Calculated density of states near the Fermi level and defect formation energy of point defects in crystals that contain cobalt

Here we have calculated the density of states near the Fermi level and defect formation energy for 9 point defects in crystals that contain cobalt, using LDA as the method and Quantum ESPRESSO as the program, and collected the results in a table.

| crystal | crystal structure | defect | DOS within 0.4 eV of the Fermi level (states/eV per atom) | defect formation energy (eV) |
|---|---|---|---|---|
| Co3PdSi8 | Cmmm | N interstitial, cell of 25 atoms | 0.2 | 0.9 |
| Co3NiSi8 | Pm-3m | Si-on-Co antisite, cell of 24 atoms | 0.2 | 3.3 |
| CoNi3Si8 | Pmmm | Ni vacancy (site 2 of 2), cell of 23 atoms | 0.3 | 2.7 |
| Co2NiSi6 | P-3m1 | Si vacancy (next to 1 Co and 3 Ni), cell of 35 atoms | 0.3 | 2.4 |
| Sr2FeCoO6 | Fm-3m | Co-on-Fe antisite, cell of 40 atoms | 0.4 | 1.6 |
| AlCo2Pb2 | P-3m1 | Co vacancy, cell of 29 atoms | 0.8 | -0.1 |
| CrCo2Si | Heusler | Co vacancy, cell of 31 atoms | 0.9 | 0.7 |
| MnFeCoSi | F-43m | Mn-on-Co antisite, cell of 32 atoms | 1.0 | 0.1 |
| NbAlCo6 | P4/mmm | Al-on-Nb antisite, cell of 32 atoms | 1.4 | 0.4 |

If we sort the table by defect formation energy, the Si-on-Co antisite in Co3NiSi8 comes out on top with 3.3 eV, and the Co vacancy in AlCo2Pb2 sits at the bottom with -0.1 eV. There is a clear inverse trend between the density of states near the Fermi level and the defect formation energy. On the whole, the crystals with a higher density of states near the Fermi level show a lower defect formation energy. Not every pair follows the trend, however. The Ni vacancy in CoNi3Si8 has a higher density of states near the Fermi level than the N interstitial in Co3PdSi8, with 0.3 states/eV per atom compared with 0.2 states/eV per atom, but its defect formation energy of 2.7 eV is higher than the 0.9 eV of the N interstitial in Co3PdSi8. Among the crystals listed, 3 contain nickel. Their defect formation energy averages 2.8 eV, compared with 0.6 eV for the others. The defects considered are neutral, and each energy is given for atoms that are exchanged with the pure elements.